Calculated substitution energy and distance to the site's neighbours of germanium-doped crystals that contain arsenic

The table lists the substitution energy and distance to the site's neighbours of 17 germanium-doped crystals that contain arsenic, which I calculated with MACE-MPA-0 in MACE.

| crystal | crystal structure | defect | substitution energy (eV) | mean distance to neighbours (Å) |
|---|---|---|---|---|
| B6As | R-3m | Ge-doped, cell of 28 atoms | 2.00 | 2.0434 |
| BAs | – | Ge-doped, sheet, cell of 32 atoms | 0.84 | 1.9991 |
| Ga2AsP | R3m | Ge-doped, cell of 32 atoms | 0.91 | 2.4240 |
| AlIn5As6 | Cm | Ge-doped, cell of 24 atoms | 0.85 | 2.6007 |
| Al2In4Sb3As3 | P3m1 | Ge-doped, cell of 36 atoms | 0.58 | 2.5629 |
| GaAlAs2 | P-4m2 | Ge-doped, cell of 32 atoms | 1.21 | 2.4680 |
| FeReAs | P-62m | Ge-doped, cell of 27 atoms | -0.29 | 2.3340 |
| InAs | zinc blende | Ge-doped, cell of 32 atoms | 0.73 | 2.6307 |
| Ga6SbAs3PN | Cm | Ge-doped, cell of 48 atoms | 0.88 | 2.4259 |
| Ga3AlAs4 | P-42m | Ge-doped, −1.2% biaxial strain in the (001) plane, cell of 32 atoms | 0.91 | 2.4861 |
| Al4Ga4As5P3 | Pm | Ge-doped, cell of 32 atoms | 1.50 | 2.4699 |
| Ga2AgAsSe2 | I-4m2 | Ge-doped, cell of 30 atoms | 0.97 | 2.4900 |
| Al2SbAs | P-4m2 | Ge-doped, cell of 32 atoms | 1.22 | 2.5124 |
| AlGa2As3 | P3m1 | Ge-doped, cell of 24 atoms | 1.28 | 2.4666 |
| AlInSbAs | R3m | Ge-doped, cell of 28 atoms | 0.82 | 2.5999 |
| Al3B2AsP4 | R3m | Ge-doped, cell of 40 atoms | 0.48 | 2.3255 |
| NbMoAs2 | P-3m1 | Ge-doped, cell of 32 atoms | 0.34 | 2.6258 |

The substitution energy ranges from -0.29 eV for Ge-doped FeReAs to 2.00 eV for Ge-doped B6As. I find no clear link between the substitution energy and the distance to the site's neighbours in this set. Ge-doped BAs and Ge-doped AlIn5As6 have nearly the same substitution energy (0.84 eV and 0.85 eV) but clearly different distances to the site's neighbours (1.9991 Å and 2.6007 Å).